### Table of maximum atomic spin moment and degree of spin polarisation near the Fermi level for crystals of three elements

The table below gives the maximum atomic spin moment and degree of spin polarisation near the Fermi level of 7 crystals of three elements, calculated with PW91 in PySCF. The geometries were taken from an earlier relaxation with PBE.

| crystal | structure | max. spin moment of an atom (μB) | degree of spin polarisation (%) |
|---|---|---|---|
| LiSmHg2 | Heusler | 6.1 | 71.2 |
| LiNdHg2 | Heusler | 3.8 | 77.5 |
| MnNi2Si | Heusler | 3.6 | 27.6 |
| MnCo2Si | Heusler | 3.3 | 99.9 |
| LiErHg2 | Heusler | 3.1 | 10.0 |
| MnFe2Si | Heusler | 2.8 | 98.4 |
| Zr2CrB2 | P4/mbm | 1.5 | 47.2 |

The degree of spin polarisation near the Fermi level ranges from 10.0 % for LiErHg2 to 99.9 % for MnCo2Si. Within this set of crystals, the maximum atomic spin moment cannot be read off from the degree of spin polarisation near the Fermi level.